Crystals that contain gallium: Debye temperature, Poisson's ratio and longitudinal speed of sound

Using MACE and MACE-MPA-0, we calculated the Debye temperature, Poisson's ratio and longitudinal speed of sound of 10 crystals that contain gallium, and the table that follows lists them for each crystal.

| crystal | elastic Debye temperature (K) | Poisson's ratio | longitudinal speed of sound (km/s) |
|---|---|---|---|
| Sc5Ga2N7 (R-3m) | 732.4 | 0.2509 | 8.530 |
| ScAlGa2O6 (R3) | 629.9 | 0.3014 | 7.683 |
| Ti2AlGaO6 (R3) | 585.8 | 0.3321 | 7.568 |
| Al5Ga3C2O8 (P1) | 554.8 | 0.2842 | 7.178 |
| Sc3Al3Ga5BN12 (P31m) | 519.3 | 0.3422 | 7.154 |
| Al2GaIn3N6 (Cm) | 483.5 | 0.2828 | 6.278 |
| Ga4CO4 (Cmc2_1) | 404.4 | 0.2770 | 5.299 |
| Ga4BSb2As3 (R3m) | 279.2 | 0.2876 | 4.426 |
| GaIn4Sb3As2 (R3m) | 199.1 | 0.3128 | 3.647 |
| Ga3In5Pt4 (P-43m) | 162.8 | 0.3989 | 3.257 |

The Debye temperature is highest for Sc5Ga2N7, at 732.4 K, and lowest for Ga3In5Pt4, at 162.8 K. Sorting the table by Debye temperature gives the same sequence of crystals as sorting it by longitudinal speed of sound, with no exceptions.